**Calculated ionisation energy and band gap of films with (100) faces**

Here we collect 9 films with (100) faces. For each one the table gives the ionisation energy and band gap, calculated with PBE using VASP 6.6.1. We did not relax the structures with the same method. They had already been relaxed with LDA.

| crystal | crystal structure | film | ionisation energy (eV) | band gap (eV) |
|---|---|---|---|---|
| Li2LuCl5(100) | I4/m | 12.1 Å | 7.24 | 3.423 |
| AlGaO3(100) | C2/m | 11.5 Å | 6.70 | 3.336 |
| HfTiO4(100) | I-4m2 | 5.8 Å | 6.56 | 2.622 |
| Cs2TiIBrCl4(100) | I4mm | 3.7 Å | 6.14 | 1.635 |
| Ga2S3(100) | Imm2 | 12.6 Å | 5.98 | 1.968 |
| ZnO(100) | P4_2/mnm | 5.6 Å | 5.20 | 1.425 |
| ZnHg4Te5(100) | Imm2 | 6.7 Å | 4.83 | 0.987 |
| Ge(100) | I4/mmm | 10.3 Å, H-capped | 4.47 | 0.716 |
| LiZrSiP(100) | P4/nmm | 3.5 Å | 3.74 | 0.383 |

If you compare pairs of crystals, the one with the larger band gap mostly also has the higher ionisation energy. The tendency does not hold for Ga2S3(100) and Cs2TiIBrCl4(100). The band gap of Ga2S3(100) is 1.968 eV and that of Cs2TiIBrCl4(100) is 1.635 eV, but the ionisation energy of Ga2S3(100) (5.98 eV) is lower than that of Cs2TiIBrCl4(100) (6.14 eV).